### Computed band gap and effective electron mass across crystals of space group C2/c that contain arsenic

Calculated with r2SCAN in VASP 6.6.1, the band gap and effective electron mass of 7 crystals of space group C2/c that contain arsenic are collected in the table below.

| crystal | band gap (eV) | electron mass (mₑ) |
|---|---|---|
| TaAsO5 | 4.1 | 0.87 |
| K2As4S7 | 2.0 | 1.73 |
| Ag3AsS3 | 2.0 | 0.97 |
| Li7TaAs4 | 1.9 | 0.71 |
| Li7NbAs4 | 1.7 | 0.94 |
| Sr3Si2As4 | 1.2 | 0.42 |
| Cd2As3I | 1.1 | 0.27 |

Of all entries, K2As4S7 has the largest effective electron mass at 1.73 mₑ, while Cd2As3I has the smallest at 0.27 mₑ. Crystals with a larger band gap mostly have a larger effective electron mass as well, though not in every case. Against the tendency, TaAsO5 shows a larger band gap than K2As4S7 (4.1 eV vs. 2.0 eV), while its effective electron mass is smaller (0.87 mₑ vs. 1.73 mₑ).